## Calculated electron affinity and minimum direct gap of films with (11-20) faces

The table below gives the electron affinity and minimum direct gap of 16 films with (11-20) faces, as calculated with PBE+D3(BJ) in GPAW 26.7.0. All structures used here had first been relaxed with PBE.

```
crystal             crystal structure                    film  electron affinity (eV)  minimum direct gap (eV)
Al3As2P(11-20)                   P3m1                   6.0 Å                     5.1                      0.5
AlGa2SbAs2(11-20)                P3m1                   6.3 Å                     4.6                      0.4
Cd2Si2As3P(11-20)                   –   8 Å, P at the surface                     4.6                      0.6
AlGaAsN(11-20)                   P3m1                   7.2 Å                     4.5                      0.5
Mg2Sn2BiAs3(11-20)                  –  9 Å, Bi at the surface                     4.4                      0.3
Cd2AsCl(11-20)                   P3m1                   9.0 Å                     4.3                      0.8
GaInAsN(11-20)                    R3m                   7.4 Å                     4.3                      0.5
GaAlP2(11-20)                     R3m                   7.8 Å                     4.2                      1.7
AlGaBiSb(11-20)                     –  9 Å, Bi at the surface                     3.8                      0.7
GaInSbP(11-20)                   P3m1                   8.5 Å                     3.7                      1.0
CuCl(11-20)                  wurtzite                   7.6 Å                     3.6                      1.4
Ge3Sn(11-20)                      R3m         6.4 Å, H-capped                     3.5                      1.2
Sr2AgAuBi2(11-20)               P-6m2                   9.8 Å                     3.5                      0.3
Mg2SeS(11-20)                    P3m1                   8.3 Å                     3.5                      3.0
CdTe(11-20)                  wurtzite                   4.7 Å                     3.1                      2.4
CaClF(11-20)                 P6_3/mmc                   3.9 Å                     2.7                      5.3
```

Where the minimum direct gap is larger, the electron affinity is mostly smaller. This does not hold for Cd2AsCl(11-20) and Sr2AgAuBi2(11-20). The minimum direct gap of Cd2AsCl(11-20) is larger (0.8 eV against 0.3 eV), but its electron affinity is larger, at 4.3 eV against 3.5 eV. Al3As2P(11-20) and Mg2Sn2BiAs3(11-20) also depart from the tendency. Of the two, the larger minimum direct gap belongs to Al3As2P(11-20) (0.5 eV versus 0.3 eV), whereas the electron affinity of Al3As2P(11-20), 5.1 eV, is larger than the 4.4 eV of Mg2Sn2BiAs3(11-20).